The 7 films with (110) faces in the table come with their surface energy, work function, density of states near the Fermi level and mean nearest-neighbour distance. These are r2SCAN results from the unnamed code.

| crystal | crystal structure | film | surface energy (J/m²) | work function (eV) | DOS within 0.2 eV of the Fermi level (states/eV per atom) | mean nearest-neighbour distance (Å) |
|---|---|---|---|---|---|---|
| AlRh(110) | CsCl type | 17.0 Å | 1.972 | 4.97 | 0.27 | 2.536 |
| MnRhSb(110) | half-Heusler | 6.4 Å | 1.244 | 4.39 | 0.59 | 2.580 |
| TiSiGe(110) | Fdd2 | 6.4 Å | 1.707 | 4.29 | 0.58 | 2.559 |
| In(110) | I4/mmm | 4.9 Å | 0.464 | 4.19 | 0.66 | 3.312 |
| Hf2TiC3(110) | I4/mmm | 9.0 Å | 1.777 | 4.09 | 0.14 | 2.199 |
| TiVC2(110) | P4/mmm | 4.2 Å | 1.675 | 3.72 | 0.41 | 2.048 |
| LaAs(110) | rock salt | 19.7 Å | 1.217 | 3.39 | 0.13 | 3.033 |

On the whole, the surface energy is lower in crystals whose mean nearest-neighbour distance is larger. The tendency does not hold for AlRh(110) compared with TiVC2(110). AlRh(110) has the larger mean nearest-neighbour distance, 2.536 Å against 2.048 Å. Its surface energy of 1.972 J/m² is still higher than the 1.675 J/m² of TiVC2(110). The mean surface energy is 1.720 J/m² for the 3 crystals that contain titanium. It is 1.224 J/m² for all other entries. The highest surface energy in the table belongs to AlRh(110), at 1.972 J/m². The lowest belongs to In(110), at 0.464 J/m². The mean nearest-neighbour distance of AlRh(110) (2.536 Å) is close to that of MnRhSb(110) (2.580 Å). The surface energy, however, is 1.972 J/m² for AlRh(110) and 1.244 J/m² for MnRhSb(110).